# A table of films that contain sulfur and their work function and density of states near the Fermi level

Below are calculated work function and density of states near the Fermi level for 8 films that contain sulfur. The calculations used r2SCAN+rVV10 and ran in VASP. The structures themselves were not relaxed here. That was done before, with PBE.

```
crystal          crystal structure                     film  work function (eV)  DOS within 0.2 eV of the Fermi level (states/eV per atom)
TiS(11-20)                 WC type                    4.9 Å               3.885                                                       0.92
Zr2CS(11-20)              P6_3/mmc                    3.4 Å               4.007                                                       0.59
Mg2Ni7S6(10-11)                  –  12 Å, Mg at the surface               4.462                                                       0.54
Ni3S2(10-11)                     –  12 Å, Ni at the surface               4.728                                                       0.52
Al2Ni7S6(10-11)                  –  12 Å, Al at the surface               5.318                                                       0.51
Ga2Ni7S6(10-11)                  –  12 Å, Ga at the surface               4.365                                                       0.45
PdSbS(001)                   P2_13                    9.4 Å               4.942                                                       0.42
YS(001)                  rock salt                   13.8 Å               2.377                                                       0.39
```

The work function ranges from 2.377 eV for YS(001) up to 5.318 eV for Al2Ni7S6(10-11). Does the work function follow the density of states near the Fermi level here? Not in any clear way. 4 crystals in the table contain nickel. Their mean work function is 4.718 eV. For the rest, it is 3.803 eV.